Calculated maximum gap near the Fermi level and maximum shift of a host atom for 11 point defects in crystals that contain tin follow. Method: PBE, program: GPAW 26.7.0.

| crystal | crystal structure | defect | max. gap near the Fermi level (eV) | max. shift of a host atom (Å) |
|---|---|---|---|---|
| BaAg2SnSe4 | I222 | Ba vacancy, cell of 31 atoms | 0.35 | 0.346 |
| Sn4SeS7 | R3m | S-on-Sn antisite (next to 6 S), cell of 24 atoms | 0.97 | 0.128 |
| SiSnC2 | P3m1 | C-on-Si antisite (site 1 of 3), cell of 36 atoms | 1.00 | 0.248 |
| Si4SnC5 | P3m1 | Sn-on-C antisite (site 5 of 5), cell of 30 atoms | 0.76 | 0.419 |
| Sn2Pb3SeS4 | Cm | Pb vacancy (site 3 of 3), cell of 29 atoms | 0.35 | 0.262 |
| Si3Sn | R3 | Si-on-Sn antisite (site 3 of 3), cell of 24 atoms | 0.29 | 0.178 |
| Ge2Sn4Te5Se | P3m1 | Sn vacancy (site 4 of 4), cell of 35 atoms | 0.40 | 0.160 |
| CdSnCl6 | – | Cl-on-Sn antisite, sheet, cell of 32 atoms | 1.10 | 0.260 |
| GeSnO4 | Pmn2_1 | Ge vacancy, cell of 23 atoms | 0.96 | 0.336 |
| Mg2GeSnO6 | R3 | Sn vacancy, cell of 39 atoms | 2.08 | 0.324 |
| Ge2SnTe2Se | P3m1 | Sn vacancy, cell of 23 atoms | 0.64 | 0.396 |

In this set, maximum shift of a host atom does not follow maximum gap near the Fermi level in any clear way. The 5 crystals that contain selenium have a mean maximum gap near the Fermi level of 0.54 eV. The others average 1.03 eV.